**Computed density of states near the Fermi level and work function for films with (101) faces**

The table lists the density of states near the Fermi level and work function of 12 films with (101) faces, calculated with PBE in GPAW. All calculations used structures relaxed beforehand with PBEsol.

```json
[
  {"crystal": "PdPt(101)", "crystal structure": "P4/mmm", "film": "13.5 Å", "DOS within 0.2 eV of the Fermi level (states/eV per atom)": 1.878, "work function (eV)": 5.4},
  {"crystal": "TaP4(101)", "crystal structure": "P4/mmm", "film": "10.8 Å", "DOS within 0.2 eV of the Fermi level (states/eV per atom)": 0.452, "work function (eV)": 4.7},
  {"crystal": "FeNi(101)", "crystal structure": "P4/mmm", "film": "12.1 Å", "DOS within 0.2 eV of the Fermi level (states/eV per atom)": 0.790, "work function (eV)": 5.0},
  {"crystal": "Fe3Ni5Pt2(101)", "crystal structure": "–", "film": "10 Å, Pt at the surface", "DOS within 0.2 eV of the Fermi level (states/eV per atom)": 0.826, "work function (eV)": 5.2},
  {"crystal": "AlCu(101)", "crystal structure": "P4/mmm", "film": "10.7 Å", "DOS within 0.2 eV of the Fermi level (states/eV per atom)": 0.235, "work function (eV)": 4.4},
  {"crystal": "TiH2(101)", "crystal structure": "I4/mmm", "film": "10.1 Å", "DOS within 0.2 eV of the Fermi level (states/eV per atom)": 0.517, "work function (eV)": 4.1},
  {"crystal": "CuO(101)", "crystal structure": "P4_2/mmc", "film": "7.6 Å", "DOS within 0.2 eV of the Fermi level (states/eV per atom)": 0.678, "work function (eV)": 4.9},
  {"crystal": "BaIr2P2(101)", "crystal structure": "I4/mmm", "film": "11.3 Å", "DOS within 0.2 eV of the Fermi level (states/eV per atom)": 0.377, "work function (eV)": 4.0},
  {"crystal": "Al4CuRh(101)", "crystal structure": "–", "film": "8 Å, Rh at the surface", "DOS within 0.2 eV of the Fermi level (states/eV per atom)": 0.444, "work function (eV)": 4.6},
  {"crystal": "Zr2Ga(101)", "crystal structure": "I4/mcm", "film": "10.5 Å", "DOS within 0.2 eV of the Fermi level (states/eV per atom)": 1.020, "work function (eV)": 3.6},
  {"crystal": "Zr2Fe(101)", "crystal structure": "I4/mcm", "film": "10.4 Å", "DOS within 0.2 eV of the Fermi level (states/eV per atom)": 1.204, "work function (eV)": 3.7},
  {"crystal": "ZrHfN2(101)", "crystal structure": "I4_1/amd", "film": "8.1 Å", "DOS within 0.2 eV of the Fermi level (states/eV per atom)": 0.490, "work function (eV)": 2.5}
]
```

ZrHfN2(101) sits at the bottom of the work function range with 2.5 eV, and PdPt(101) at the top with 5.4 eV. Compared across the table, work function and density of states near the Fermi level follow no evident pattern. For the 3 crystals that contain zirconium, the mean work function comes to 3.3 eV. The other crystals average 4.7 eV.